### Calculated effective electron mass and lattice thermal conductivity at 300 K of crystals that contain gallium

For 14 crystals that contain gallium, the effective electron mass and lattice thermal conductivity at 300 K were calculated with r2SCAN, using the unnamed plane-wave code, and the results are collected in the table. The column of mean atomic mass comes from the formula, not from the calculations.

```json
[
  {"crystal": "Al3GaInN5 (R3m)", "electron mass (mₑ)": 0.26, "lattice thermal conductivity at 300 K (W/(m K))": 81.52, "mean atomic mass (u)": 33.6},
  {"crystal": "AlGa4N5 (R3m)", "electron mass (mₑ)": 0.20, "lattice thermal conductivity at 300 K (W/(m K))": 126.19, "mean atomic mass (u)": 37.6},
  {"crystal": "ScGa5N6 (P3m1)", "electron mass (mₑ)": 0.21, "lattice thermal conductivity at 300 K (W/(m K))": 91.00, "mean atomic mass (u)": 39.8},
  {"crystal": "AlGaInN3 (P3m1)", "electron mass (mₑ)": 0.16, "lattice thermal conductivity at 300 K (W/(m K))": 79.20, "mean atomic mass (u)": 42.3},
  {"crystal": "Al2GaIn2N5 (R3m)", "electron mass (mₑ)": 0.16, "lattice thermal conductivity at 300 K (W/(m K))": 62.46, "mean atomic mass (u)": 42.3},
  {"crystal": "Ga5InN6 (P3m1)", "electron mass (mₑ)": 0.16, "lattice thermal conductivity at 300 K (W/(m K))": 92.03, "mean atomic mass (u)": 45.6},
  {"crystal": "AlGa2In2N5 (I-4m2)", "electron mass (mₑ)": 0.14, "lattice thermal conductivity at 300 K (W/(m K))": 79.39, "mean atomic mass (u)": 46.6},
  {"crystal": "Al2Ga3As5 (R3m)", "electron mass (mₑ)": 0.08, "lattice thermal conductivity at 300 K (W/(m K))": 35.92, "mean atomic mass (u)": 63.8},
  {"crystal": "Ga2Se2S (Imm2)", "electron mass (mₑ)": 0.20, "lattice thermal conductivity at 300 K (W/(m K))": 10.15, "mean atomic mass (u)": 65.9},
  {"crystal": "GaIn6P7 (R3m)", "electron mass (mₑ)": 0.10, "lattice thermal conductivity at 300 K (W/(m K))": 37.12, "mean atomic mass (u)": 69.7},
  {"crystal": "AlGa2In2As5 (R3m)", "electron mass (mₑ)": 0.04, "lattice thermal conductivity at 300 K (W/(m K))": 17.62, "mean atomic mass (u)": 77.1},
  {"crystal": "GaAlSb2 (Pmn2_1)", "electron mass (mₑ)": 0.16, "lattice thermal conductivity at 300 K (W/(m K))": 36.25, "mean atomic mass (u)": 85.1},
  {"crystal": "AlGa4Sb5 (I-4m2)", "electron mass (mₑ)": 0.04, "lattice thermal conductivity at 300 K (W/(m K))": 31.21, "mean atomic mass (u)": 91.5},
  {"crystal": "AlGa2In2Sb5 (I-4m2)", "electron mass (mₑ)": 0.03, "lattice thermal conductivity at 300 K (W/(m K))": 14.05, "mean atomic mass (u)": 100.5}
]
```

The mean atomic mass and the lattice thermal conductivity at 300 K move mostly in opposite directions: a higher mean atomic mass usually goes with a lower lattice thermal conductivity at 300 K. GaAlSb2 and Ga2Se2S go against this tendency: GaAlSb2 has the higher mean atomic mass (85.1 u against 65.9 u), yet its lattice thermal conductivity at 300 K is higher, 36.25 W/(m K) against 10.15 W/(m K). The tendency is broken by Ga5InN6 and Al3GaInN5 as well. Here the higher mean atomic mass belongs to Ga5InN6, 45.6 u as opposed to 33.6 u, whereas the lattice thermal conductivity at 300 K is higher for Ga5InN6 (92.03 W/(m K)) than for Al3GaInN5 (81.52 W/(m K)). A mean lattice thermal conductivity at 300 K of 87.40 W/(m K) is found for the 7 crystals that contain nitrogen, compared with 26.05 W/(m K) for all others. Of all crystals in the table, AlGa4N5 has the highest lattice thermal conductivity at 300 K, at 126.19 W/(m K), and Ga2Se2S the lowest, at 10.15 W/(m K).